# A survey of crystals of three elements by calculated Fermi velocity, density and mean nearest-neighbour distance

For 14 crystals of three elements, the Fermi velocity, density and mean nearest-neighbour distance listed here were calculated with LDA, using VASP. Only the mean atomic mass was not calculated, since it follows directly from the formula.

<table>
<tr><th>crystal</th><th>mean Fermi velocity (×10⁵ m/s)</th><th>density (g/cm³)</th><th>mean nearest-neighbour distance (Å)</th><th>mean atomic mass (u)</th></tr>
<tr><td>Au2PdPt (P-6m2)</td><td>6.262</td><td>18.5</td><td>2.770</td><td>173.86</td></tr>
<tr><td>TiPd2Sn (Heusler)</td><td>3.372</td><td>9.9</td><td>2.741</td><td>94.85</td></tr>
<tr><td>Li2CdPd (Heusler)</td><td>9.206</td><td>7.0</td><td>2.623</td><td>58.18</td></tr>
<tr><td>CuSnSb2 (R3m)</td><td>6.577</td><td>6.3</td><td>2.582</td><td>106.44</td></tr>
<tr><td>TaNbP2 (Pmm2)</td><td>3.525</td><td>9.0</td><td>2.512</td><td>83.95</td></tr>
<tr><td>SiSnAs2 (P3m1)</td><td>5.658</td><td>4.9</td><td>2.507</td><td>74.16</td></tr>
<tr><td>LaScN2 (P4/mmm)</td><td>2.877</td><td>6.0</td><td>2.445</td><td>52.97</td></tr>
<tr><td>NiSiAs (half-Heusler)</td><td>5.880</td><td>6.1</td><td>2.422</td><td>53.90</td></tr>
<tr><td>MnFeNi (P3m1)</td><td>2.874</td><td>9.5</td><td>2.350</td><td>56.49</td></tr>
<tr><td>Hf2CN (P-3m1)</td><td>5.513</td><td>13.7</td><td>2.259</td><td>95.75</td></tr>
<tr><td>CuSiC (half-Heusler)</td><td>6.302</td><td>5.0</td><td>2.235</td><td>34.55</td></tr>
<tr><td>TaNbN2 (P-6m2)</td><td>4.741</td><td>11.9</td><td>2.204</td><td>75.47</td></tr>
<tr><td>ZrMoN2 (P-3m1)</td><td>3.656</td><td>8.4</td><td>2.195</td><td>53.80</td></tr>
<tr><td>NiSiC (half-Heusler)</td><td>4.720</td><td>5.3</td><td>2.151</td><td>32.93</td></tr>
</table>

Across the table, the Fermi velocity is highest for Li2CdPd (9.206 ×10⁵ m/s) and lowest for MnFeNi (2.874 ×10⁵ m/s). No clear connection between the mean nearest-neighbour distance and the Fermi velocity appears in these data.